Below are density of states near the Fermi level, distance to the site's neighbours and substitution energy of 9 lead-doped crystals. All values come from PBEsol calculations in VASP.

```
crystal     crystal structure                      defect  DOS within 0.4 eV of the Fermi level (states/eV per atom)  mean distance to neighbours (Å)  substitution energy (eV)
ZrTiN2                   R-3m  Pb-doped, cell of 28 atoms                                                        0.4                            2.399                      7.98
Hf2Ta3NbC6               P2/m  Pb-doped, cell of 24 atoms                                                        0.3                            2.382                      7.53
Al3Ga3PN5                P3m1  Pb-doped, cell of 36 atoms                                                        0.1                            2.438                      4.77
Mo                        bcc  Pb-doped, cell of 32 atoms                                                        0.6                            2.816                      1.99
Ti3Sb                   Pm-3n  Pb-doped, cell of 32 atoms                                                        1.5                            2.930                      1.21
Al3InC3                 P-6m2  Pb-doped, cell of 28 atoms                                                        0.3                            2.170                      0.59
CaSb2                    Cmcm  Pb-doped, cell of 24 atoms                                                        0.3                            3.185                      0.33
LiBi                   P4/mmm  Pb-doped, cell of 32 atoms                                                        0.3                            3.222                      0.20
CsBi2             cubic Laves  Pb-doped, cell of 24 atoms                                                        0.5                            3.384                      0.13
```

A larger distance to the site's neighbours generally goes with a lower substitution energy in this set. One exception is Pb-doped Al3Ga3PN5 compared with Pb-doped Al3InC3: its distance to the site's neighbours is larger (2.438 Å against 2.170 Å), but its substitution energy is higher (4.77 eV against 0.59 eV). The distance to the site's neighbours is largest for Pb-doped CsBi2, at 3.384 Å, and smallest for Pb-doped Al3InC3, at 2.170 Å. Pb-doped ZrTiN2 and Pb-doped Al3Ga3PN5 match closely in distance to the site's neighbours, at 2.399 Å and 2.438 Å, while their substitution energy values, 7.98 eV and 4.77 eV, are clearly apart. The defects carry no charge, and atoms added or removed are taken from or given to the pure elements.